This screening covered 13 crystals that contain gold. Their bulk moduli were computed with LDA in the unnamed code and are collected in the table. The mean atomic mass depends only on the formula, so it is not a result of the calculations.

| crystal | structure | mean atomic mass (u) | bulk modulus (GPa) |
|---|---|---|---|
| Nb3Au | Cmmm | 118.92 | 202 |
| CuAu | R-3m | 130.26 | 187 |
| AuZn | CsCl type | 131.18 | 159 |
| YAu | CsCl type | 142.94 | 105 |
| AuSb2 | Pa-3 | 146.83 | 93 |
| AuCd | CsCl type | 154.69 | 133 |
| ZrAu2 | I4/mmm | 161.72 | 179 |
| CuAu3 | I4/mmm | 163.61 | 192 |
| Au5Sn | R32 | 183.93 | 162 |
| Hf2Au | I4/mmm | 184.65 | 156 |
| HoAu2 | I4/mmm | 186.29 | 114 |
| PtAu | R-3m | 196.03 | 249 |
| AuPb2 | I4/mcm | 203.79 | 76 |

The highest bulk modulus in the table, 249 GPa, is found for PtAu. At the other end, AuPb2 has the lowest bulk modulus, 76 GPa. Across the table, the bulk modulus does not follow the mean atomic mass in any obvious way.